# Computed maximum atomic spin moment and mean nearest-neighbour distance: crystals that contain potassium

For 17 crystals that contain potassium, the maximum atomic spin moment and mean nearest-neighbour distance were calculated with PBEsol. The calculations were run in GPAW, and the results are collected in the table.

```
crystal             structure  max. spin moment of an atom (μB)  mean nearest-neighbour distance (Å)
KVAg2F6                 Fm-3m                             1.367                                2.170
KFeCl3                   Pnma                             3.409                                2.549
KTiSe2                    R3m                             0.604                                2.744
K2MgNiF6               P4/mmm                             1.716                                2.160
RbKMnF4                  I4mm                             4.444                                2.264
K2NaFeF6                Fm-3m                             4.125                                2.169
KMnCuS2                 I-4m2                             3.946                                2.579
KVSe2                     R3m                             1.863                                2.720
KMg9Co2                P6/mmm                             0.126                                2.747
K2FeAgF6                Fm-3m                             4.069                                2.204
KCrH3        cubic perovskite                             3.380                                2.078
K2MnS2                   Ibam                             4.058                                2.698
K4MgNi3F12              Im-3m                             1.726                                2.163
KLaRu2O6                 Imm2                             1.105                                2.063
K2SrNiN6O12              Fm-3                             1.375                                1.515
KNa2CrF6                Fm-3m                             2.695                                2.180
K2CuWF6                 Fm-3m                             2.141                                2.252
```

When the mean nearest-neighbour distance and the maximum atomic spin moment are compared across the table, no consistent relation is found. KMg9Co2 and K2MnS2 have nearly the same mean nearest-neighbour distance (2.747 Å and 2.698 Å) but clearly different maximum atomic spin moment values (0.126 μB and 4.058 μB). For RbKMnF4, a maximum atomic spin moment of 4.444 μB is calculated, which is the largest in the table. The smallest maximum atomic spin moment is that of KMg9Co2, 0.126 μB. A mean maximum atomic spin moment of 4.149 μB is found for the 3 crystals that contain manganese, compared with 2.122 μB for the rest.